This table gives calculated maximum gap near the Fermi level and change in volume per atom for 8 silicon-doped crystals. The method is LDA, and the program is the unnamed code.

\begin{tabular}{lrrrr}
\hline
crystal & crystal structure & defect & max. gap near the Fermi level (eV) & change in volume (\%) \\
\hline
H4NF & P6\_3mc & Si-doped, cell of 36 atoms & 4.561 & 9.0 \\
CaF2 & fluorite & Si-doped, cell of 24 atoms & 4.556 & 1.5 \\
Al3GaO6 & R3 & Si-doped, cell of 40 atoms & 4.927 & 0.4 \\
ScAlGaInO6 & R3 & Si-doped, cell of 40 atoms & 3.076 & 0.1 \\
GaAlAs2 & Cm & Si-doped, cell of 24 atoms & 0.628 & 0.0 \\
InPS4 & I-4 & Si-doped, cell of 48 atoms & 2.127 & -0.1 \\
Ga2AsP & R3m & Si-doped, cell of 32 atoms & 0.797 & -0.3 \\
InGaZnO4 & R3m & Si-doped, cell of 28 atoms & 1.369 & -0.3 \\
\hline
\end{tabular}

Crystals with a larger maximum gap near the Fermi level mostly have a larger change in volume per atom as well. Si-doped InGaZnO4 and Si-doped GaAlAs2 go against the tendency. With 1.369 eV against 0.628 eV, the maximum gap near the Fermi level of Si-doped InGaZnO4 is larger, while its change in volume per atom, -0.3 %, is smaller than that of Si-doped GaAlAs2, 0.0 %. Among the 5 crystals that contain gallium, the mean maximum gap near the Fermi level is 2.159 eV. The other crystals give a mean of 3.748 eV. For Si-doped H4NF and Si-doped CaF2, the maximum gaps near the Fermi level almost match at 4.561 eV and 4.556 eV, yet the changes in volume per atom are clearly apart, 9.0 % against 1.5 %.